Every value in the table below is a calculated one: CP2K 2026.2 was used with PBE to obtain the work function, surface energy and density of states near the Fermi level of 10 films with (10-10) faces.

```
crystal          crystal structure    film  work function (eV)  surface energy (J/m²)  DOS within 0.2 eV of the Fermi level (states/eV per atom)
Co2NiSi6(10-10)              P-3m1   9.8 Å               4.888                   1.86                                                        0.4
Sc(10-10)                      hcp   8.6 Å               3.522                   1.22                                                        2.0
TaNbC2(10-10)                 R-3m   5.5 Å               4.263                   3.23                                                        0.4
Pd6SiGe2(10-10)              P-62m  11.6 Å               4.388                   1.26                                                        0.3
PdTe2(10-10)             CdI2 type  17.6 Å               4.771                   0.44                                                        0.5
ScVC2(10-10)                  R-3m   5.3 Å               3.572                   2.88                                                        0.6
ScHf3(10-10)              P6_3/mmc  11.1 Å               3.568                   1.66                                                        1.1
Al(10-10)                      hcp   7.4 Å               4.195                   0.82                                                        0.4
TaW2N3(10-10)                P-62c  13.0 Å               4.420                   2.16                                                        0.5
TiS(10-10)               NiAs type   5.6 Å               3.995                   0.91                                                        0.6
```

- At one end of the range is Co2NiSi6(10-10), whose work function is largest in the table at 4.888 eV, and at the other end is Sc(10-10), whose work function is smallest, at 3.522 eV.
- As a rule, though not without exceptions, the crystals whose density of states near the Fermi level is higher have a smaller work function.
- PdTe2(10-10) and TaNbC2(10-10) are an example that does not fit. Although the density of states near the Fermi level of PdTe2(10-10) is higher (0.5 states/eV per atom, versus 0.4 states/eV per atom for TaNbC2(10-10)), its work function is larger (4.771 eV, versus 4.263 eV).
- The 3 crystals that contain scandium have a mean work function of 3.554 eV, while the rest average 4.417 eV.